## Computed change in volume per atom and density of states near the Fermi level across point defects in crystals that contain aluminium

The table lists the change in volume per atom and density of states near the Fermi level of 10 point defects in crystals that contain aluminium, calculated with PBE in GPAW 26.7.0.

```json
[
  {"crystal": "VAl", "crystal structure": "P4/mmm", "defect": "6.25% Ga", "change in volume (%)": -0.16, "DOS within 0.4 eV of the Fermi level (states/eV per atom)": 0.772},
  {"crystal": "Al2Mo4CN", "crystal structure": "P-3m1", "defect": "25% Zn", "change in volume (%)": -0.39, "DOS within 0.4 eV of the Fermi level (states/eV per atom)": 0.713},
  {"crystal": "BaAlGe", "crystal structure": "P-6m2", "defect": "Ga-doped, +2.25% biaxial strain in the (0001) plane, cell of 24 atoms", "change in volume (%)": -0.18, "DOS within 0.4 eV of the Fermi level (states/eV per atom)": 0.543},
  {"crystal": "Al2Cu", "crystal structure": "antifluorite", "defect": "25% Co", "change in volume (%)": -1.24, "DOS within 0.4 eV of the Fermi level (states/eV per atom)": 0.389},
  {"crystal": "Al12W", "crystal structure": "Im-3", "defect": "Ta-doped, cell of 52 atoms", "change in volume (%)": 0.72, "DOS within 0.4 eV of the Fermi level (states/eV per atom)": 0.372},
  {"crystal": "HfNbAlC", "crystal structure": "P-3m1", "defect": "12.5% Sc", "change in volume (%)": 0.12, "DOS within 0.4 eV of the Fermi level (states/eV per atom)": 0.356},
  {"crystal": "Al3Cu2", "crystal structure": "P-3m1", "defect": "11.1% Sn", "change in volume (%)": 4.98, "DOS within 0.4 eV of the Fermi level (states/eV per atom)": 0.326},
  {"crystal": "Al2NiCu2Ag", "crystal structure": "P4mm", "defect": "Au-doped, cell of 24 atoms", "change in volume (%)": 2.57, "DOS within 0.4 eV of the Fermi level (states/eV per atom)": 0.293},
  {"crystal": "AlCu3", "crystal structure": "Cu3Au type", "defect": "Sn-doped, cell of 32 atoms", "change in volume (%)": 3.00, "DOS within 0.4 eV of the Fermi level (states/eV per atom)": 0.280},
  {"crystal": "Al3PN2", "crystal structure": "P3m1", "defect": "16.7% Cd", "change in volume (%)": 2.10, "DOS within 0.4 eV of the Fermi level (states/eV per atom)": 0.158}
]
```

VAl with 6.25% Ga shows the highest density of states near the Fermi level, 0.772 states/eV per atom. At the other end, Al3PN2 with 16.7% Cd has the lowest density of states near the Fermi level, 0.158 states/eV per atom. Crystals with a higher density of states near the Fermi level tend to have a smaller change in volume per atom. VAl with 6.25% Ga and Al2Cu with 25% Co run against this tendency. VAl with 6.25% Ga has the higher density of states near the Fermi level of the two (0.772 states/eV per atom against 0.389 states/eV per atom), yet its change in volume per atom is larger (−0.16 % against −1.24 %).